The following table gives calculated values for 9 films that contain nitrogen. The band gap and ionisation energy were computed with PBE, and all runs were performed with SIESTA 5.4.2. All calculations start from structures that had previously been relaxed with r2SCAN.

| crystal | crystal structure | film | band gap (eV) | ionisation energy (eV) |
|---|---|---|---|---|
| KNO3(11-20) | R3m | 11.0 Å | 2.9 | 5.79 |
| Sr4CoCuN4(100) | C2/m | 6.2 Å | 0.2 | 1.36 |
| ScIn2N3(100) | Cmc2_1 | 16.0 Å | 1.3 | 5.28 |
| Sc2InN3(010) | Immm | 9.2 Å | 1.2 | 3.83 |
| YSc2In2N5(010) | Imm2 | 4.6 Å | 1.1 | 3.71 |
| Sc4InN5(110) | I4/mmm | 9.1 Å | 0.9 | 3.62 |
| YN(110) | rock salt | 6.9 Å | 1.0 | 2.47 |
| YSc4N5(100) | C2/m | 18.8 Å | 0.3 | 3.45 |
| AlBN2(010) | Cm | 5.3 Å | 1.9 | 4.95 |

On the whole, ionisation energy and band gap move in the same direction across the table, although individual crystals depart from this. ScIn2N3(100) and AlBN2(010) form an exception: the higher ionisation energy belongs to ScIn2N3(100) (5.28 eV, compared with 4.95 eV), whereas its band gap (1.3 eV) is smaller than that of AlBN2(010) (1.9 eV). The largest band gap in the table belongs to KNO3(11-20) (2.9 eV), the smallest to Sr4CoCuN4(100) (0.2 eV).